# Table of minimum direct gap and ionisation energy: films with (100) faces

We calculated the minimum direct gap and ionisation energy of 7 films with (100) faces with BLYP in Quantum ESPRESSO and give the results in the table. All structures used here come from an earlier relaxation with PBE.

```
crystal         crystal structure                    film  minimum direct gap (eV)  ionisation energy (eV)
Y2ScInN4(100)              I4/mmm                  11.9 Å                      0.3                   3.268
ZrO2(100)                       –  9 Å, Zr at the surface                      3.1                   4.949
Zr3Hf2O10(100)                  –  9 Å, Hf at the surface                      3.0                   4.996
B3AsN2(100)                  Imm2                   8.6 Å                      1.8                   5.518
Zr3Sn2O10(100)                  –  9 Å, Sn at the surface                      0.8                   5.642
Zr3Ti2O10(100)                  –  9 Å, Ti at the surface                      1.7                   5.883
WO3(100)                   P4/ncc                  13.4 Å                      1.1                   8.495
```

There is no clear connection here between the ionisation energy and the minimum direct gap. No crystal here has an ionisation energy above that of WO3(100), which is 8.495 eV, and none has one below that of Y2ScInN4(100), which is 3.268 eV.